### Elastic constant C44, elastic constant C13 and Young's modulus of crystals of space group P4/mmm that contain hydrogen

For 6 crystals of space group P4/mmm that contain hydrogen, the elastic constant C44, elastic constant C13 and Young's modulus listed here come from calculations with PBEsol, carried out in GPAW 26.7.0. The mean atomic mass listed in the table is not a result of the calculations. It follows directly from the chemical formula.

| crystal | C44 (GPa) | mean atomic mass (u) | C13 (GPa) | Young's modulus (GPa) |
|---|---|---|---|---|
| K4HI3 | 3.92 | 67.26 | 3.56 | 16.3 |
| Rb4HCl3 | 5.34 | 56.15 | 4.97 | 21.4 |
| YH2F | 7.66 | 27.48 | 6.33 | 52.8 |
| KNaH2 | 13.83 | 16.03 | 8.69 | 34.0 |
| K4HF3 | 12.81 | 26.80 | 11.58 | 40.4 |
| NaLiH2 | 29.98 | 7.99 | 13.30 | 63.5 |

Of all the crystals listed, NaLiH2 has the highest elastic constant C13, namely 13.30 GPa, and K4HI3 the lowest, namely 3.56 GPa. As a rule, crystals with a higher mean atomic mass here have a lower elastic constant C13, though the pattern is not without exceptions. The comparison between K4HF3 and KNaH2 breaks the pattern. The mean atomic mass is 26.80 u for K4HF3 and 16.03 u for KNaH2, but the elastic constant C13 of K4HF3, 11.58 GPa, is higher than the 8.69 GPa found for KNaH2.